Effective electron mass and band gap for crystals of three elements

Listed here are 16 crystals of three elements with their effective electron mass and band gap. I obtained every value from PBEsol+D3(BJ) calculations run in SIESTA. All structures used here had first been relaxed with r2SCAN.

```
crystal            electron mass (mₑ)  band gap (eV)
Si2SnN4 (P2_1/m)                 0.43          2.286
CsBiF6 (R-3)                     1.15          2.939
NaInTe2 (I4/mcm)                 0.24          0.646
Al3Ga5C6 (Pm)                    0.24          0.564
Cd4HgS5 (R3m)                    0.08          0.638
Si7SnC8 (P3m1)                   0.38          0.710
Ba2Sb2O5 (P2_1/c)                0.52          1.667
KInTe2 (I4/mcm)                  0.28          1.003
Ga5As4P (Cm)                     0.05          0.791
AlIn3N4 (Pm)                     0.08          0.462
MgSiO3 (R3c)                     0.43          5.441
Na3SbS4 (I-43m)                  0.72          1.865
ZnGeN2 (Pna2_1)                  0.18          1.962
Zn2TeSe (I-42d)                  0.09          1.293
CsAsF6 (R-3)                     0.87          5.524
Al3B5N8 (Cm)                     0.40          3.160
```

I see a general tendency for effective electron mass and band gap to increase together. The tendency does not hold for Al3Ga5C6 and Ga5As4P. Although Al3Ga5C6 has the larger effective electron mass, 0.24 mₑ compared with 0.05 mₑ, its band gap of 0.564 eV is smaller than the 0.791 eV of Ga5As4P. At the top end of effective electron mass is CsBiF6 with 1.15 mₑ. At the bottom end is Ga5As4P with 0.05 mₑ.